## Comparing densities of states near the Fermi level in crystals of space group Pm

Using VASP with PBEsol, the densities of states near the Fermi level were calculated for 9 crystals of space group Pm. The table below shows what came out. The atomic positions and cell shapes come from an earlier relaxation with PBE. The mean atomic mass is given for reference. It follows from the formula and is not something the calculations produce.

\begin{tabular}{lrr}
\hline
crystal & DOS within 0.2 eV of the Fermi level (states/eV per atom) & mean atomic mass (u) \\
\hline
Pd2Pt2Si3Ge & 0.26 & 95 \\
HfTi3Si4 & 0.31 & 54 \\
PtIr3SiGe3 & 0.33 & 127 \\
NiCu2PtSi4 & 0.34 & 62 \\
Ti3VB4 & 0.49 & 30 \\
TiTaNb3Ru5 & 0.56 & 101 \\
Ti3MoSi3Ge & 0.63 & 50 \\
TiNb3Ru5Mo & 0.70 & 93 \\
HfV3Si4 & 0.78 & 55 \\
\hline
\end{tabular}

- The density of states near the Fermi level spans a range from 0.26 states/eV per atom for Pd2Pt2Si3Ge up to 0.78 states/eV per atom for HfV3Si4. These are the lowest and highest values in the table.
- It is natural to ask whether the mean atomic mass and the density of states near the Fermi level are linked. For the crystals in this table, there is no clear sign that they are.
- It helps to compare groups. Among the 3 crystals that contain platinum, the density of states near the Fermi level averages 0.31 states/eV per atom, whereas the remaining crystals average 0.58 states/eV per atom.
- Looking only at the mean atomic mass, we could hardly tell HfTi3Si4 (54 u) from HfV3Si4 (55 u). Their density of states near the Fermi level, however, is clearly different, with 0.31 states/eV per atom for HfTi3Si4 and 0.78 states/eV per atom for HfV3Si4.